The values in the table are the volume per atom, entropy at 298 K and formation energy of 8 crystals of space group P4/mmm, each calculated with PBEsol in VASP.

```
crystal  volume per atom (Å³)  entropy at 298 K (J/(K·mol of atoms))  formation energy (eV/atom)
K2PdCl4                 28.56                                   39.0                     −1.4188
K2NiCl4                 27.84                                   37.4                     −1.4060
K2PtCl4                 28.52                                   39.6                     −1.3751
K2PtBr4                 33.15                                   46.9                     −1.2335
HfTiH4                   7.74                                   11.3                     −0.5914
NaPb                    27.47                                   49.8                     −0.1410
AgIr3                   14.68                                   35.7                      0.2051
CuRu                    12.58                                   33.3                      0.3992
```

The entropy at 298 K ranged from 11.3 J/(K·mol of atoms) for HfTiH4 to 49.8 J/(K·mol of atoms) for NaPb. Broadly, the crystals with the larger volumes per atom were also those with the higher entropies at 298 K. The tendency did not hold for K2PdCl4 and NaPb. Although K2PdCl4 had the larger volume per atom, 28.56 Å³ against 27.47 Å³, its entropy at 298 K was lower (39.0 J/(K·mol of atoms) against 49.8 J/(K·mol of atoms)). Where only one element changed, moving down its group, the entropy at 298 K went up steadily: K2NiCl4 37.4 J/(K·mol of atoms), K2PdCl4 39.0 J/(K·mol of atoms), K2PtCl4 39.6 J/(K·mol of atoms).